Crystals that contain nickel and their maximum atomic spin moment and density of states near the Fermi level

For 6 crystals that contain nickel, the maximum atomic spin moment and density of states near the Fermi level were calculated with AM05, using SIESTA. The results are given in the following table. These calculations were performed on structures relaxed in advance with r2SCAN. Unlike the other columns, the mean atomic mass was derived from the formula of each crystal rather than calculated.

| crystal | structure | max. spin moment of an atom (μB) | mean atomic mass (u) | DOS within 0.2 eV of the Fermi level (states/eV per atom) |
|---|---|---|---|---|
| CoNi2Pt3Si3 | I-4m2 | 0.221 | 93.98 | 0.76 |
| InNi3Cu3Sn | Pmm2 | 0.000 | 75.03 | 0.80 |
| InNi3Au3Sn | Pmm2 | 0.335 | 125.06 | 0.86 |
| CoNi2Ru3Si3 | I-4m2 | 0.767 | 62.64 | 1.17 |
| InNi3Pd3Sn | Pmm2 | 0.696 | 91.11 | 1.19 |
| Ni3Pt | Cu3Au type | 0.652 | 92.79 | 1.71 |

In most cases, a higher density of states near the Fermi level was accompanied by a larger maximum atomic spin moment. A comparison of Ni3Pt and CoNi2Ru3Si3 gave a contrary result: Ni3Pt had a higher density of states near the Fermi level (1.71 states/eV per atom, against 1.17 states/eV per atom for CoNi2Ru3Si3), but its maximum atomic spin moment was smaller (0.652 μB, against 0.767 μB). Among these crystals, InNi3Cu3Sn had the smallest maximum atomic spin moment (0.000 μB) and CoNi2Ru3Si3 the largest (0.767 μB). The calculations gave no indication of whether every crystal considered could be synthesized. Some were known only as hypothetical structures.